Crystals that contain silicon compared by effective electron masses

We calculate the effective electron masses of 15 crystals that contain silicon. We use r2SCAN and run the calculations in VASP 6.6.1. The table below shows the results. We list the mean atomic mass for comparison. It comes from the formula, not from the calculations.

| crystal | structure | mean atomic mass (u) | electron mass (mₑ) |
|---|---|---|---|
| Cs2SiCl3F3 | Fmm2 | 51 | 0.57 |
| HfZn4SiO8 | I-4 | 43 | 0.36 |
| SiSnSe4 | I-4 | 77 | 0.81 |
| Si7Ge2Sn | Cm | 46 | 0.26 |
| GeSiC2 | R3m | 31 | 0.31 |
| Mg2SiGeO6 | R3 | 25 | 0.41 |
| SiGe2SnO8 | Pm | 35 | 0.28 |
| ZrSi2Ge4SnO16 | Cm | 34 | 0.35 |
| Si5SnC6 | P3m1 | 28 | 0.45 |
| MgZnSiO4 | Imma | 26 | 0.36 |
| MgSiO3 | P2_1/c | 20 | 0.44 |
| SiGeO4 | P6_3mc | 27 | 0.50 |
| GaCuSiO4 | Cc | 32 | 1.06 |
| Si22SnC | Amm2 | 31 | 0.27 |
| SiGe5N8 | I-4 | 36 | 0.26 |

Group the crystals. Those that contain germanium (7 of them) average 0.34 mₑ in effective electron mass. The remaining ones average 0.54 mₑ. The mean atomic mass neither rises nor falls in any clear way with the effective electron mass here.